# Table of Young's modulus, volume per atom and bulk modulus for crystals of space group Fm-3m that contain platinum

Included here are 8 crystals of space group Fm-3m that contain platinum, each with its Young's modulus, volume per atom and bulk modulus. The calculations were carried out in LAMMPS at the EAM level.

```
crystal,Young's modulus (GPa),volume per atom (Å³),bulk modulus (GPa)
CuPt7,203.48,14.48,280
AuPt7,147.56,15.29,267
CoNi6Pt,202.49,11.13,198
FeNi6Pt,195.10,11.07,195
FeCo6Pt,141.23,11.39,177
Au7Pt,80.49,16.72,167
Cu6AuPt,100.45,12.38,121
Al7Pt,113.85,15.71,102
```

Of the crystals listed, Au7Pt has the lowest Young's modulus (80.49 GPa) and CuPt7 the highest (203.48 GPa). On the whole, Young's modulus and bulk modulus rise together: where the Young's modulus is higher, the bulk modulus tends to be higher as well. Al7Pt and Au7Pt go against this tendency. The Young's modulus of Al7Pt is higher (113.85 GPa compared with 80.49 GPa), but its bulk modulus, at 102 GPa, is lower than the 167 GPa of Au7Pt. CuPt7 and CoNi6Pt have nearly the same Young's modulus (203.48 GPa and 202.49 GPa) but clearly different values of bulk modulus (280 GPa and 198 GPa).